## Calculated values of degree of spin polarisation near the Fermi level and maximum atomic spin moment across crystals that contain oxygen

Using r2SCAN as implemented in VASP, we computed the degree of spin polarisation near the Fermi level and maximum atomic spin moment of 9 crystals that contain oxygen. The table below summarizes these values. All structures had previously been relaxed with PBEsol, a different method from the one used for the properties. No calculation is needed for the mean atomic mass, which follows from the formula of each crystal.

```
crystal,structure,degree of spin polarisation (%),mean atomic mass (u),max. spin moment of an atom (μB)
CaFeO2,P4/mmm,66.43,32.0,3.2
VO2,P4_2/mnm,100.00,27.6,1.1
NdFeAsO,P4/nmm,31.18,72.8,2.8
BaYMn2O5,P4/mmm,38.26,46.2,3.9
NiAgO2,P6_3/mmc,100.00,49.6,1.0
VMn2FeO6,P4/mmm,31.62,31.3,4.6
BaCaCr2O6,P4/mmm,100.00,37.7,2.0
Ba2PrSbO6,Fm-3m,100.00,63.3,1.8
CeZnSbO,P4/nmm,97.19,85.8,0.9
```

Crystals with a larger maximum atomic spin moment tend to have a lower degree of spin polarisation near the Fermi level. Compare BaCaCr2O6 with CeZnSbO. The maximum atomic spin moment is larger for BaCaCr2O6 (2.0 μB against 0.9 μB), but the degree of spin polarisation near the Fermi level of BaCaCr2O6 is higher (100.00 % against 97.19 %). The same kind of exception also appears for BaYMn2O5 and NdFeAsO, where the larger maximum atomic spin moment belongs to BaYMn2O5 (3.9 μB against 2.8 μB) and yet the degree of spin polarisation near the Fermi level of BaYMn2O5 is higher, at 38.26 % compared with 31.18 % for NdFeAsO. The 3 crystals that contain iron have a mean degree of spin polarisation near the Fermi level of 43.08 %, while the others average 89.24 %. These results do not indicate whether each crystal can be made in practice, and some of the structures exist only on paper.